Calculations with PBE in VASP gave the effective hole mass, density and band gap of 9 crystals of space group Imm2 that contain tin, which are collected in the table.

```
crystal       hole mass (mₑ)  density (g/cm³)  band gap (eV)
Si4GeSn                 0.14            3.617          0.327
TiSnP2N6                0.90            3.812          0.804
Si3SnO8                 1.43            4.986          3.029
Si4Ge5Sn                0.10            4.238          0.308
Sn2Pb4Sb2O13            3.19            8.191          1.322
Zr2HfNi3Sn3             0.60            8.550          0.441
SnPb4Te4Se              0.11            7.519          0.448
HfTi2SnO8               2.10            6.164          1.788
Sn2Pb4P2O13             0.91            8.248          0.853
```

The band gap ranges from 0.308 eV for Si4Ge5Sn to 3.029 eV for Si3SnO8. As a tendency, the crystals whose effective hole mass is larger also show a larger band gap.

An exception is found in Sn2Pb4Sb2O13 and Si3SnO8: the effective hole mass of Sn2Pb4Sb2O13 is larger (3.19 mₑ against 1.43 mₑ), but its band gap of 1.322 eV is smaller than the 3.029 eV of Si3SnO8. For the 4 entries that contain oxygen, the mean band gap comes to 1.748 eV. The rest of the table averages 0.466 eV.

Band gaps from PBE generally come out smaller than experiment.